Calculated density of states near the Fermi level and work function are given for 7 films that contain silicon. The calculations used vdW-DF3-opt2 and were run in Quantum ESPRESSO. All calculations used geometries relaxed beforehand with PBEsol.

```
crystal                                film  DOS within 0.2 eV of the Fermi level (states/eV per atom)  work function (eV)
Hf2Si(100)          10 Å, Hf at the surface                                                       0.74                3.34
Hf4Nb2Si3(100)      10 Å, Nb at the surface                                                       0.96                3.92
Hf3Si2(101)          8 Å, Hf at the surface                                                       0.81                4.01
Hf13Ta2Si10(101)     8 Å, Ta at the surface                                                       0.73                4.27
Ti7Ru14Si5Pb2(110)  15 Å, Pb at the surface                                                       0.47                4.36
TiRu2Si(110)        15 Å, Si at the surface                                                       0.30                4.62
Hf5Si2Ge3Te5(100)   10 Å, Si at the surface                                                       0.35                4.63
```

- The highest density of states near the Fermi level in the table belongs to Hf4Nb2Si3(100) (0.96 states/eV per atom), the lowest to TiRu2Si(110) (0.30 states/eV per atom).
- A larger work function mostly goes with a lower density of states near the Fermi level in this set.
- A counterexample is Hf4Nb2Si3(100) against Hf2Si(100): its work function is larger (3.92 eV against 3.34 eV), but its density of states near the Fermi level of 0.96 states/eV per atom is higher than the 0.74 states/eV per atom of Hf2Si(100).